Below are 7 crystals that contain sulfur with their mean nearest-neighbour distance, formation energy, maximum atomic spin moment and density. Each value was calculated in VASP with PBEsol.

| crystal | structure | mean nearest-neighbour distance (Å) | formation energy (eV/atom) | max. spin moment of an atom (μB) | density (g/cm³) |
|---|---|---|---|---|---|
| Mn2S3O | Pmn2_1 | 2.0835 | −0.753 | 2.70 | 4.03 |
| CrS2 | Fd-3m | 2.3189 | −0.560 | 2.23 | 3.84 |
| MnZnS2 | R3m | 2.3375 | −0.598 | 4.25 | 3.79 |
| ZrHfV2S8 | P1 | 2.3932 | −1.070 | 1.11 | 4.98 |
| PrFeS3 | cubic perovskite | 2.4254 | −1.007 | 2.23 | 5.41 |
| CrFeTeS | P3m1 | 2.4587 | −0.148 | 2.58 | 6.87 |
| Mn3HgTe2S2 | P3m1 | 2.4985 | −0.097 | 4.31 | 5.45 |

The largest maximum atomic spin moment belongs to Mn3HgTe2S2 (4.31 μB). The smallest maximum atomic spin moment belongs to ZrHfV2S8 (1.11 μB). Crystals with a higher formation energy mostly have a larger maximum atomic spin moment as well. There are exceptions. The trend does not hold for CrS2 and Mn2S3O. Formation energy: −0.560 eV/atom for CrS2, −0.753 eV/atom for Mn2S3O. Maximum atomic spin moment: 2.23 μB for CrS2, 2.70 μB for Mn2S3O. So CrS2 has the higher formation energy, but its maximum atomic spin moment is smaller. Mean maximum atomic spin moment: 3.75 μB for the 3 crystals that contain manganese, 2.04 μB for the others.